**Calculated gap between filled and empty levels and maximum atomic spin moment for point defects in crystals that contain carbon**

The table lists the gap between filled and empty levels and maximum atomic spin moment of 10 point defects in crystals that contain carbon, calculated with r2SCAN in VASP.

| crystal | crystal structure | defect | gap between filled and empty levels (eV) | max. spin moment of an atom (μB) |
|---|---|---|---|---|
| CoCO3 | R-3c | In-doped, cell of 40 atoms | 0.000 | 2.63 |
| C | Ia-3 | Ga-doped, cell of 32 atoms | 0.117 | 0.34 |
| K2CO3 | C2/c | 25% B | 0.204 | 0.29 |
| Si4SnC5 | P3m1 | Bi-doped, cell of 40 atoms | 0.340 | 0.29 |
| HfTi2Si3C6 | P31m | 5.56% B | 0.728 | 0.27 |
| K2CaC2O6 | R-3m | 25% Sr | 1.314 | 0.18 |
| B4C | R-3m | B vacancy (next to 5 B and 1 C), cell of 59 atoms | 0.439 | 0.15 |
| Na2MgC2O6 | R-3 | Ga-doped, cell of 44 atoms | 0.000 | 0.15 |
| TiSiC2 | R3m | As-doped, cell of 48 atoms | 0.000 | 0.14 |
| SiC | zinc blende | C vacancy, cell of 31 atoms | 0.000 | 0.13 |

The maximum atomic spin moment does not follow the gap between filled and empty levels in any clear way here.